The table lists 11 crystals of space group P3m1 that contain phosphorus with their isotopically pure lattice thermal conductivity at 300 K, elastic constant C13 and band gap. I calculated all values with PBEsol in VASP 6.6.1.

```
crystal     lattice thermal conductivity at 300 K, single isotopes (W/(m K))  C13 (GPa)  band gap (eV)
Al2GaSbP2                                                               24.0      37.28          0.000
Al2BSbP2                                                                55.2      43.42          0.659
Al3SbP2                                                                 25.6      39.22          0.148
GaBPN                                                                  146.0      49.54          0.439
Ga3SbAsP                                                                18.9      32.16          0.000
Al4AsP3                                                                 41.8      43.23          1.547
GaIn2P3                                                                 34.2      39.32          0.534
Al3SbAsP                                                                26.0      36.56          0.408
ScAlP2                                                                   8.0      60.74          1.563
Al3As2P                                                                 47.8      40.78          1.258
In6SbAs3P2                                                               9.4      31.12          0.000
```

On the whole, the elastic constant C13 follows the band gap: a larger band gap mostly comes with a higher elastic constant C13. I note an exception in Al3As2P and GaBPN. The band gap is 1.258 eV for Al3As2P and 0.439 eV for GaBPN, and the elastic constant C13 is 40.78 GPa and 49.54 GPa, so the elastic constant C13 of Al3As2P is lower. The highest elastic constant C13 in the table belongs to ScAlP2, at 60.74 GPa, and the lowest to In6SbAs3P2, at 31.12 GPa.